We calculated the density and lattice parameter a of 14 crystals of space group P-62m that contain arsenic with PET-OMat-S, using UPET 0.3.1, and collect the results in the table below. The mean atomic mass is included for reference and is fixed by the formula, independent of the calculations.

```json
[
  {"crystal": "Ta6AsP5", "density (g/cm³)": 11.3, "a (Å)": 5.7484, "mean atomic mass (u)": 109.6},
  {"crystal": "ZrRuAs", "density (g/cm³)": 8.9, "a (Å)": 6.6119, "mean atomic mass (u)": 89.1},
  {"crystal": "Co2NiAuAs2", "density (g/cm³)": 10.3, "a (Å)": 6.7305, "mean atomic mass (u)": 87.2},
  {"crystal": "Co2NiPtAs2", "density (g/cm³)": 10.8, "a (Å)": 6.4546, "mean atomic mass (u)": 86.9},
  {"crystal": "Co2NiIrAs2", "density (g/cm³)": 10.9, "a (Å)": 6.3897, "mean atomic mass (u)": 86.4},
  {"crystal": "SrAs", "density (g/cm³)": 4.3, "a (Å)": 8.3199, "mean atomic mass (u)": 81.3},
  {"crystal": "CoRhAs", "density (g/cm³)": 9.4, "a (Å)": 6.3565, "mean atomic mass (u)": 78.9},
  {"crystal": "Ba2NaLiAs2", "density (g/cm³)": 4.3, "a (Å)": 8.0548, "mean atomic mass (u)": 75.7},
  {"crystal": "Mn3Ru3AsP2", "density (g/cm³)": 8.1, "a (Å)": 6.2684, "mean atomic mass (u)": 67.2},
  {"crystal": "Fe2As", "density (g/cm³)": 8.2, "a (Å)": 6.0338, "mean atomic mass (u)": 62.2},
  {"crystal": "TiFeAs", "density (g/cm³)": 7.1, "a (Å)": 6.4605, "mean atomic mass (u)": 59.5},
  {"crystal": "CaAs", "density (g/cm³)": 3.6, "a (Å)": 7.8893, "mean atomic mass (u)": 57.5},
  {"crystal": "Mn3Cu3AsP2", "density (g/cm³)": 6.9, "a (Å)": 6.1995, "mean atomic mass (u)": 54.7},
  {"crystal": "CaLiAs", "density (g/cm³)": 3.2, "a (Å)": 7.1708, "mean atomic mass (u)": 40.6}
]
```

The density ranges from 3.2 g/cm³ for CaLiAs to 11.3 g/cm³ for Ta6AsP5. In general, the mean atomic mass increases with the density, so that a higher density mostly goes along with a higher mean atomic mass. For Fe2As and SrAs the trend is reversed: Fe2As has the higher density of the two (8.2 g/cm³ against 4.3 g/cm³), while its mean atomic mass is lower (62.2 u against 81.3 u). SrAs has the heavier atoms, yet it is less dense than Fe2As. The reason is the volume per atom, 31.505 Å³ for SrAs and 12.548 Å³ for Fe2As, which rises by more than the mass does, and density is simply the mean atomic mass divided by this volume. The same kind of exception also holds for Co2NiIrAs2 and ZrRuAs, where the density of Co2NiIrAs2 (10.9 g/cm³) is higher than that of ZrRuAs (8.9 g/cm³), although the mean atomic mass of Co2NiIrAs2 (86.4 u) is lower than the 89.1 u of ZrRuAs. Although the atoms in ZrRuAs are heavier than those in Co2NiIrAs2, each occupies more space, 16.648 Å³ compared with 13.118 Å³. Density being mean atomic mass over volume per atom, this larger volume is what makes ZrRuAs the less dense crystal.